Here we collect the mean nearest-neighbour distance and density of 14 crystals of space group P3m1. The values come from calculations with SevenNet-0, run in SevenNet.

| crystal | mean nearest-neighbour distance (Å) | density (g/cm³) |
|---|---|---|
| Mg4TeSe3 | 2.6228 | 3.34 |
| Al3Sb2P | 2.5264 | 3.69 |
| GaIn3P4 | 2.5050 | 4.47 |
| MgZn2O3 | 1.9993 | 4.54 |
| BaSiCO | 1.9766 | 4.92 |
| Zn3HgS4 | 2.3792 | 5.00 |
| SnGeSiC | 2.0919 | 5.12 |
| CoNiRuSi6 | 2.3324 | 5.18 |
| Ga3Sb2As | 2.5820 | 5.24 |
| ScGa2InO6 | 2.0366 | 5.49 |
| ZnHgSeS | 2.4852 | 6.21 |
| LuY2ScO6 | 2.2222 | 6.33 |
| Ti3Ta3Si2C4 | 2.2428 | 8.71 |
| InNiAg | 2.7010 | 9.45 |

The lowest density belongs to Mg4TeSe3 (3.34 g/cm³). The highest belongs to InNiAg (9.45 g/cm³). There is no clear trend between the density and the mean nearest-neighbour distance among these crystals. Compare GaIn3P4 and MgZn2O3. Their density is almost equal, at 4.47 g/cm³ and 4.54 g/cm³. Their mean nearest-neighbour distance differs, at 2.5050 Å and 1.9993 Å.